The transverse speed of sound and elastic constant C33 of 6 crystals of space group P3m1 that contain arsenic were determined by WC calculations in SIESTA and are presented below.

```
crystal  transverse speed of sound (km/s)  C33 (GPa)
In2AsP                                2.4     117.44
Al2SbAs                               2.8     125.46
Ga2SbAs                               2.5     125.66
CuAsS2                                2.7     148.79
Ga2AsP                                3.2     169.35
B2SbAs                                4.2     299.84
```

The transverse speed of sound ranges from 2.4 km/s for In2AsP to 4.2 km/s for B2SbAs. With some exceptions, the crystals with a higher elastic constant C33 also show a higher transverse speed of sound.

One departure from the trend concerns Ga2SbAs and Al2SbAs: the elastic constant C33 of Ga2SbAs is higher (125.66 GPa versus 125.46 GPa), yet its transverse speed of sound (2.5 km/s) is lower than that of Al2SbAs (2.8 km/s). For B2SbAs 4.2 km/s, Al2SbAs 2.8 km/s, Ga2SbAs 2.5 km/s, the transverse speed of sound decreases consistently as the varied element moves down its group.